Crystals of space group P-6m2: calculated elastic constant C33 and volume per atom

The table lists the elastic constant C33 and volume per atom of 10 crystals of space group P-6m2, calculated with PET-OMAD-S in UPET 0.3.1.

| crystal | C33 (GPa) | volume per atom (Å³) |
|---|---|---|
| TiTaN2 | 663.8 | 10.080 |
| TaMo4CN4 | 651.8 | 10.094 |
| NiRu3 | 514.3 | 12.718 |
| Zr2HfN3 | 454.7 | 11.599 |
| V6GePb | 297.0 | 14.350 |
| Ti4ZnSnN2 | 237.2 | 13.326 |
| Au2SnBi | 136.1 | 23.860 |
| Ba2Cu2SbP | 68.2 | 25.437 |
| Sn2SbBr | 56.4 | 30.836 |
| RbSr2AsI2 | 42.8 | 37.955 |

The volume per atom ranges from 10.080 Å³ for TiTaN2 to 37.955 Å³ for RbSr2AsI2. A higher elastic constant C33 generally goes with a smaller volume per atom in this set. Comparing NiRu3 with Zr2HfN3 gives a counterexample. The elastic constant C33 of NiRu3 (514.3 GPa) exceeds that of Zr2HfN3 (454.7 GPa), while the volume per atom of NiRu3 (12.718 Å³) is larger than that of Zr2HfN3 (11.599 Å³). The mean volume per atom is 11.275 Å³ among the 4 crystals that contain nitrogen and 24.193 Å³ among the remainder.